Table of distance to the site's neighbours and change in volume per atom for point defects in crystals that contain cobalt

Ran 15 point defects in crystals that contain cobalt in UPET with PET-OMat-S. The table lists the resulting distance to the site's neighbours and change in volume per atom.

| crystal | crystal structure | defect | mean distance to neighbours (Å) | change in volume (%) |
|---|---|---|---|---|
| NaCoF4 | Cmmm | 12.5% O | 1.62 | -1.3 |
| NaCoO2 | P6_3/mmc | Pt-doped, cell of 32 atoms | 2.04 | 3.3 |
| Al6CoAg3 | P3m1 | Ge-doped, cell of 30 atoms | 2.35 | 0.6 |
| CoPdSi4 | P4/mmm | Fe-doped, cell of 24 atoms | 2.36 | -2.7 |
| MnCo2Ge | Heusler | Al-doped, cell of 32 atoms | 2.49 | -0.3 |
| Co2NiPtSi4 | Pm | 12.5% Al | 2.53 | 1.1 |
| TaNbCo6 | P4/mmm | 16.7% Cu | 2.59 | 1.7 |
| CoNi3Si4 | R3 | 25% Al | 2.59 | 1.4 |
| Al3Co2 | C2/m | 25% Fe | 2.60 | 0.0 |
| TaCo3 | Cu3Au type | Hf-doped, cell of 32 atoms | 2.61 | 0.6 |
| Al3CoNi2 | P-3m1 | 8.33% Au | 2.62 | 2.1 |
| TaAlCo2 | Heusler | Zr-doped, cell of 32 atoms | 2.64 | 0.8 |
| CoPt | P4/mmm | 25% Ir | 2.66 | -1.1 |
| Ti3CoCuRu | P4mm | W-doped, cell of 24 atoms | 2.81 | 0.1 |
| NbCo2 | cubic Laves | Ta-doped, cell of 24 atoms | 2.81 | 0.0 |

Largest value of change in volume per atom is for Pt-doped NaCoO2 (3.3 %). Smallest is for Fe-doped CoPdSi4 (-2.7 %). Distance to the site's neighbours and change in volume per atom do not follow each other here in any clear way. Mean change in volume per atom for the 3 crystals that contain nickel: 1.5 %. For the rest: 0.1 %. Similar distance to the site's neighbours, different change in volume per atom: Ge-doped Al6CoAg3 (2.35 Å, 0.6 %) and Fe-doped CoPdSi4 (2.36 Å, -2.7 %).